The phonon-limited electron mobility at 300 K and effective electron mass of crystals of space group P3m1

The following table lists 6 crystals of space group P3m1 together with their phonon-limited electron mobility at 300 K and effective electron mass, values that were obtained from r2SCAN calculations carried out in VASP. For the mobility, the bands were fitted to HSE06 in VASP, and the electron–phonon couplings come from a GGA in Quantum ESPRESSO.

```
crystal,electron mobility at 300 K (cm²/(V s)),electron mass (mₑ)
AlGaTlP3,2149,0.10
Al2BAs3,1556,0.12
MgZn2SeS2,383,0.19
Sc2AlInN4,436,0.27
Sc2AlGaN4,490,0.30
MgSnPbS3,79,0.31
```

The largest effective electron mass in the table is found for MgSnPbS3, namely 0.31 mₑ, and the smallest for AlGaTlP3, namely 0.10 mₑ. Broadly speaking, the phonon-limited electron mobility at 300 K falls as the effective electron mass rises in this set, so that crystals with a larger effective electron mass mostly show a lower phonon-limited electron mobility at 300 K. The comparison between Sc2AlGaN4 and MgZn2SeS2 does not fit this picture. The effective electron mass of Sc2AlGaN4 is 0.30 mₑ, larger than the 0.19 mₑ of MgZn2SeS2, but the phonon-limited electron mobility at 300 K of Sc2AlGaN4 is higher, at 490 cm²/(V s) compared with 383 cm²/(V s).